## Computed minimum direct gaps for crystals that contain iodine

Here are the minimum direct gaps of 13 crystals that contain iodine, as obtained from MS2 calculations with GPAW 26.7.0. The crystal structures were relaxed with PBEsol beforehand, and these calculations use those geometries. The mean atomic mass follows from the formula alone and was not computed.

| crystal | structure | minimum direct gap (eV) | mean atomic mass (u) |
|---|---|---|---|
| Cs2CdPbI6 | Fm-3m | 2.00 | 134.7 |
| PbI2 | rutile | 2.35 | 153.7 |
| Mg2AsI | R3m | 1.33 | 62.6 |
| CsRbSiI5Br | Imm2 | 0.58 | 106.8 |
| MgScS2I | I-4m2 | 2.61 | 52.1 |
| CsBaI3 | cubic perovskite | 4.41 | 130.2 |
| Tl3IBr2 | P-6m2 | 1.84 | 150.0 |
| Ag3IBr2 | P-6m2 | 0.66 | 101.7 |
| CaCdAsI | Pmm2 | 1.54 | 88.6 |
| In3IBr2 | P-6m2 | 0.92 | 105.2 |
| K3IBr2 | P-6m2 | 4.23 | 67.3 |
| NaIF2 | R-3m | 3.30 | 47.0 |
| LaSc2S4I | P4/mmm | 0.99 | 60.5 |

I could not find a consistent link between the mean atomic mass and the minimum direct gap in these data. Of all entries, CsBaI3 has the largest minimum direct gap (4.41 eV), while the minimum direct gap of CsRbSiI5Br is smallest (0.58 eV).